### Comparison of density of states near the Fermi level and work function across films that contain nitrogen

Listed below are 6 films that contain nitrogen with their density of states near the Fermi level and work function. All values were computed with PW91 using VASP. All structures had been relaxed with PBE before these calculations.

```
crystal,crystal structure,film,DOS within 0.2 eV of the Fermi level (states/eV per atom),work function (eV)
ZrN(110),rock salt,11.4 Å,0.4,2.81
HfN(10-10),NiAs type,10.9 Å,0.4,3.82
MoN(101),–,"8 Å, Mo at the surface",0.7,4.41
W3P2N(100),–,"9 Å, N at the surface",0.6,4.77
WMo2N3(101),–,"8 Å, W at the surface",0.6,5.04
CoN(110),zinc blende,7.5 Å,0.8,5.23
```

CoN(110) shows the largest work function of the set, 5.23 eV, and ZrN(110) the smallest, 2.81 eV. The density of states near the Fermi level and the work function broadly increase together across the table. Compare MoN(101) and WMo2N3(101). The density of states near the Fermi level is higher for MoN(101) (0.7 states/eV per atom) than for WMo2N3(101) (0.6 states/eV per atom), while the work function is smaller for MoN(101) (4.41 eV) than for WMo2N3(101) (5.04 eV).